Calculated density and minimum optical phonon frequency for crystals that contain sulfur

The density and minimum optical phonon frequency shown here for 12 crystals that contain sulfur come from r2SCAN calculations run in the unnamed code.

| crystal | structure | density (g/cm³) | min. optical phonon at Γ (cm⁻¹) |
|---|---|---|---|
| Ca2SeS | P-6m2 | 2.645 | 102.98 |
| Li2BeSnS4 | I-4 | 2.840 | 127.14 |
| MgZn2S3 | Cmc2_1 | 3.379 | 64.96 |
| ZnBeS2 | Pmc2_1 | 3.406 | 83.17 |
| ZnCuS2 | P3m1 | 4.354 | 73.09 |
| AlWS4 | C2/m | 4.939 | 87.65 |
| NaLi2Bi3S6 | C2/m | 5.296 | 15.30 |
| CdSnS2 | P4/mmm | 5.509 | 37.64 |
| Sn2Se3S | Fmm2 | 5.583 | -72.27 |
| Cd2HgSeS2 | Cm | 5.892 | 28.99 |
| Hg3TeS2 | P3m1 | 7.562 | 14.06 |
| TaTeS | F-43m | 7.609 | 70.09 |

With 127.14 cm⁻¹, Li2BeSnS4 has the highest minimum optical phonon frequency listed, while Sn2Se3S has the lowest at -72.27 cm⁻¹. The table shows a tendency for a higher density to go along with a lower minimum optical phonon frequency. TaTeS and NaLi2Bi3S6 go against this tendency. The density of TaTeS is higher (7.609 g/cm³ against 5.296 g/cm³), but its minimum optical phonon frequency is higher (70.09 cm⁻¹ against 15.30 cm⁻¹). CdSnS2 and Sn2Se3S have nearly the same density (5.509 g/cm³ and 5.583 g/cm³) but clearly different minimum optical phonon frequency, 37.64 cm⁻¹ against -72.27 cm⁻¹.

Negative entries in the frequency table below should be read as imaginary frequencies. Where they occur, the structure is not stable in this form.